### Crystals that contain yttrium: effective hole mass and minimum direct gap

Calculated with r2SCAN in VASP, the effective hole mass and minimum direct gap of 11 crystals that contain yttrium are summarized in the following table. The column of mean atomic masses follows from the composition alone and required no calculation.

```
crystal       structure  hole mass (mₑ)  mean atomic mass (u)  minimum direct gap (eV)
Lu2YScO6             R3             1.3                    58                      4.7
Y3Si6N11           P4bm             1.5                    29                      3.5
YCO                C2/m             2.1                    39                      3.5
YSc3Al2O9          P3m1             2.9                    28                      3.5
KYSe2              R-3m             0.5                    71                      3.2
YAlIn2O6             R3             2.0                    44                      3.1
YAl4N5           I4/mmm             0.3                    27                      1.2
Y2Sc3Al2InN8       Pmm2             0.4                    37                      1.1
Y2ScN3             Immm             0.4                    44                      1.0
YSc8Ga2InN12       C2/m             0.4                    36                      0.9
YSc2GaN4         I4/mmm             0.4                    38                      0.9
```

With few exceptions, the minimum direct gap is larger where the effective hole mass is larger. One departure from this trend involves YSc8Ga2InN12 and YAl4N5: although the effective hole mass of YSc8Ga2InN12 is larger (0.4 mₑ versus 0.3 mₑ), its minimum direct gap, 0.9 eV, is smaller than that of YAl4N5, 1.2 eV. Likewise, YCO shows a larger effective hole mass than Lu2YScO6 (2.1 mₑ and 1.3 mₑ, respectively) but a minimum direct gap that is smaller (3.5 eV against 4.7 eV). Averaged over the 6 crystals that contain nitrogen, the minimum direct gap is 1.4 eV. The remaining ones average 3.6 eV.